**Density of states near the Fermi level and maximum atomic spin moment for point defects in crystals that contain palladium**

This page gathers density of states near the Fermi level and maximum atomic spin moment for 10 point defects in crystals that contain palladium. None of these numbers are measured. They come from PBE calculations run in VASP 6.6.1.

| crystal | crystal structure | defect | DOS within 0.4 eV of the Fermi level (states/eV per atom) | max. spin moment of an atom (μB) |
|---|---|---|---|---|
| Ni3Pd | Cu3Au type | 4.17% Au | 1.545 | 0.71 |
| CoNiPdPt | Pmmm | 25% Al | 1.306 | 1.94 |
| Co2PdPt | Cmmm | Pd vacancy, cell of 31 atoms | 1.304 | 1.94 |
| CoNiPd2 | P4/mmm | 25% Cu | 1.306 | 2.02 |
| CoPd3 | Cu3Au type | Co vacancy, cell of 31 atoms | 1.409 | 2.12 |
| NiPd2RuGe2 | P-4m2 | Fe-doped, cell of 24 atoms | 0.671 | 2.23 |
| Fe6PdPt | P4/mmm | Pb-doped, cell of 32 atoms | 1.056 | 2.68 |
| Li3Al2Pd3 | Pmm2 | Fe-doped, cell of 32 atoms | 0.450 | 2.82 |
| Fe3Ni4Pd4Pt | Pm | 12.5% Ag | 0.924 | 3.16 |
| MnZnPd4 | P2_1/m | Zn-on-Pd antisite (next to 1 Mn, 8 Pd and 4 Zn), cell of 24 atoms | 0.404 | 3.93 |

Crystals with a higher density of states near the Fermi level tend to have a smaller maximum atomic spin moment, though not in every case. An example that breaks the pattern: the Co vacancy in CoPd3 (density of states near the Fermi level 1.409 states/eV per atom, maximum atomic spin moment 2.12 μB) and the Pd vacancy in Co2PdPt (density of states near the Fermi level 1.304 states/eV per atom, maximum atomic spin moment 1.94 μB). Although the density of states near the Fermi level of the Co vacancy in CoPd3 is higher, its maximum atomic spin moment is larger. The largest maximum atomic spin moment in the table belongs to the Zn-on-Pd antisite in MnZnPd4 (3.93 μB). The smallest maximum atomic spin moment belongs to Ni3Pd with 4.17% Au (0.71 μB).